The values in this table are calculated electron affinity, ionisation energy and band gap for 8 films with (11-20) faces, obtained with LDA as implemented in Quantum ESPRESSO. Before these calculations, all structures had been relaxed with PBEsol.

```
crystal	crystal structure	film	electron affinity (eV)	ionisation energy (eV)	band gap (eV)
BN(11-20)	wurtzite	3.8 Å	4.43	6.5	2.076
MgZnHgS3(11-20)	P3m1	7.9 Å	4.51	6.2	1.734
CdZnS2(11-20)	R3m	7.9 Å	4.39	6.2	1.852
Cd2SeS(11-20)	P3m1	8.4 Å	4.58	6.2	1.576
Cd2PCl(11-20)	R3m	8.6 Å	4.67	5.6	0.917
ZnCd2Te2S(11-20)	P3m1	8.6 Å	4.22	5.6	1.363
Al5SbAs4(11-20)	R3m	8.2 Å	4.49	5.4	0.872
InAlSb2(11-20)	R3m	4.5 Å	4.00	5.2	1.164
```

Crystals with a larger band gap mostly have a higher ionisation energy as well. The tendency does not hold for InAlSb2(11-20) and Cd2PCl(11-20). Although the band gap of InAlSb2(11-20), 1.164 eV, is larger than that of Cd2PCl(11-20), 0.917 eV, its ionisation energy of 5.2 eV is lower than the 5.6 eV of Cd2PCl(11-20). Averaged over the 4 crystals that contain sulfur, the band gap is 1.631 eV. For the rest it is 1.257 eV.